### Crystals that contain oxygen compared by volume per atom and formation energy

Take 11 crystals that contain oxygen. Their volume per atom and formation energy were worked out with MACE-MPA-0+D3(BJ) in MACE, and that is what the table shows. The mean atomic mass is just the formula worked out, not something the calculations produce.

\begin{tabular}{lrrrr}
\hline
crystal & structure & mean atomic mass (u) & volume per atom (Å³) & formation energy (eV/atom) \\
\hline
HfTiO4 & P2\_1/c & 48.39 & 11.5 & -3.466 \\
TiGe2O6 & C2 & 32.12 & 15.3 & -2.256 \\
HfSi2SnO8 & P3m1 & 40.11 & 22.3 & -2.520 \\
CSO & R3m & 20.02 & 23.2 & -0.662 \\
Na3LiC2O6 & Cm & 16.33 & 11.5 & -1.932 \\
Zr2HfGeO8 & C222 & 46.80 & 13.5 & -3.114 \\
Ge2N2O & Cmc2\_1 & 37.85 & 13.8 & -0.694 \\
Ba3SiO5 & I4/mcm & 57.79 & 17.0 & -3.114 \\
HfO2 & Pca2\_1 & 70.16 & 11.1 & -3.788 \\
Na2CaZrO4 & P1 & 30.16 & 13.0 & -2.842 \\
BaZr2PbO6 & P4/mmm & 62.30 & 14.9 & -3.035 \\
\hline
\end{tabular}

Looking across the table, a higher formation energy tends to come with a lower mean atomic mass. An exception is Ge2N2O: its formation energy is higher than that of Na2CaZrO4 (−0.694 eV/atom against −2.842 eV/atom), yet its mean atomic mass is higher (37.85 u against 30.16 u).

Likewise, if you compare BaZr2PbO6 with HfTiO4, you find that the formation energy of BaZr2PbO6 is higher, at −3.035 eV/atom versus −3.466 eV/atom, but the mean atomic mass of BaZr2PbO6 (62.30 u) is higher than that of HfTiO4 (48.39 u). CSO comes out with the highest formation energy in the table, −0.662 eV/atom, while HfO2 has the lowest, −3.788 eV/atom. The 4 crystals that contain hafnium have a mean formation energy of −3.222 eV/atom, while the others average −2.076 eV/atom.